11 crystals of three elements listed. Their band gaps were calculated with r2SCAN0, run in the unnamed code. Note on geometry. Relaxed earlier with r2SCAN, a different method. Not computed: mean atomic mass. It is fixed by the formula.

| crystal | structure | band gap (eV) | mean atomic mass (u) |
|---|---|---|---|
| LiCr3O8 | Pnnm | 4.0 | 24.2 |
| TiSiS4 | I4_1/amd | 2.6 | 34.0 |
| Zn3CdO4 | R3m | 2.6 | 46.6 |
| AlGa3P4 | P3m1 | 3.0 | 45.0 |
| LiBiO3 | R-3 | 3.6 | 52.8 |
| Ba3Ga2O6 | I4/mmm | 3.4 | 58.9 |
| AlGa3Sb4 | P3m1 | 1.6 | 90.4 |
| ScNbO4 | P2/c | 6.2 | 33.6 |
| Zr3TiO8 | Pmm2 | 5.3 | 37.5 |
| LiNbO3 | R-3 | 6.6 | 29.6 |
| SrSiO3 | cubic perovskite | 6.1 | 32.7 |

Most crystals here follow one pattern. The larger the band gap, the lower the mean atomic mass. A few break it. Not all pairs follow. For LiBiO3, band gap is 3.6 eV and mean atomic mass is 52.8 u. For TiSiS4, band gap is 2.6 eV and mean atomic mass is 34.0 u. So the larger band gap comes with the higher mean atomic mass here.